AM05 calculations in VASP gave the volume per atom and density listed here for 11 crystals that contain aluminium.

| crystal | structure | volume per atom (Å³) | density (g/cm³) |
|---|---|---|---|
| ThAl | Cmcm | 25.901 | 8.303 |
| Ga3AlAs4 | P-43m | 22.859 | 4.866 |
| TiAl | R-3m | 16.292 | 3.814 |
| Al5PtW2 | P4/mmm | 14.893 | 9.723 |
| AlCuPt | P3m1 | 13.790 | 11.464 |
| Al2RhRu | P4/mmm | 13.113 | 8.166 |
| Al3Cu2Ru | P4/mmm | 13.024 | 6.568 |
| Sc2AlN3 | P3m1 | 13.001 | 3.383 |
| TiNbAl2Ni4 | P4/mmm | 12.678 | 7.032 |
| AlCu2 | Cmcm | 12.274 | 6.949 |
| AlBiO3 | R3c | 11.041 | 8.541 |

At 25.901 Å³, the volume per atom of ThAl is the largest in the table. At 11.041 Å³, that of AlBiO3 is the smallest. The density says little about the volume per atom in this set of crystals. Mean atomic mass in u, divided by volume per atom in Å³, gives the density in u/Å³. A factor of 1.6605 converts this to g/cm³. Similar density does not mean similar volume per atom: ThAl and Al2RhRu have 8.303 g/cm³ and 8.166 g/cm³, but 25.901 Å³ and 13.113 Å³.